## Crystals that contain manganese, calculated formation energy and density of states near the Fermi level

The following values of formation energy and density of states near the Fermi level were calculated for 9 crystals that contain manganese with PBEsol, using GPAW. The mean atomic mass is derived from the formula of each crystal and is not a calculated quantity.

```
crystal     structure  formation energy (eV/atom)  DOS within 0.2 eV of the Fermi level (states/eV per atom)  mean atomic mass (u)
Mn2NClF2         Pmmm                      −1.163                                                       0.54                  32.9
VMnSi4           C2/m                      −0.503                                                       0.35                  36.4
MnSi2          I4/mcm                      −0.344                                                       0.59                  37.0
TiMnB            Fmmm                      −0.493                                                       0.74                  37.9
Mn4CdP4S       I4/mmm                       0.027                                                       0.65                  48.8
Mn3Zn          I4/mmm                       0.096                                                       0.92                  57.5
Mn3Ga          I4/mmm                      −0.079                                                       0.87                  58.6
MnFe2Ni2Pd         Cm                       0.013                                                       0.85                  65.1
MnNi5Pt2         Cmmm                      −0.095                                                       1.37                  92.3
```

Where the mean atomic mass is higher, the formation energy is usually higher as well. The tendency does not hold for MnNi5Pt2 and Mn4CdP4S. Although MnNi5Pt2 has the higher mean atomic mass, 92.3 u compared with 48.8 u, its formation energy of −0.095 eV/atom is lower than the 0.027 eV/atom of Mn4CdP4S. Mn3Zn shows the highest formation energy, 0.096 eV/atom, while Mn2NClF2 shows the lowest formation energy, −1.163 eV/atom.